Calculated volume per atom and density of crystals of three elements

Calculations with RPBE+D3(BJ) in VASP 6.6.1 were carried out for 7 crystals of three elements. The table gives the resulting volume per atom and density. The column for mean atomic mass is computed from the formula of each crystal and is independent of the method used.

| crystal | structure | volume per atom (Å³) | density (g/cm³) | mean atomic mass (u) |
|---|---|---|---|---|
| ZrBrN | Pmmn | 19.12 | 5.36 | 61.7 |
| BiClO | P4/nmm | 16.30 | 8.84 | 86.8 |
| BaZrO3 | cubic perovskite | 13.54 | 6.78 | 55.3 |
| KTaO3 | cubic perovskite | 12.02 | 7.41 | 53.6 |
| BaTiO3 | cubic perovskite | 11.61 | 6.67 | 46.6 |
| BPO4 | I-4 | 10.22 | 2.87 | 17.6 |
| LiAlH4 | P4/mmm | 8.87 | 1.18 | 6.3 |

At the two ends of the range in density are LiAlH4, with 1.18 g/cm³, and BiClO, with 8.84 g/cm³. A higher density mostly goes together with a higher mean atomic mass in this table. One departure from the trend concerns KTaO3 and ZrBrN. With a density of 7.41 g/cm³, KTaO3 lies above ZrBrN at 5.36 g/cm³, but its mean atomic mass, 53.6 u, is lower than that of ZrBrN, 61.7 u. The lower density of ZrBrN compared with KTaO3, despite its heavier atoms, follows from its volume per atom of 19.12 Å³, which exceeds the 12.02 Å³ of KTaO3.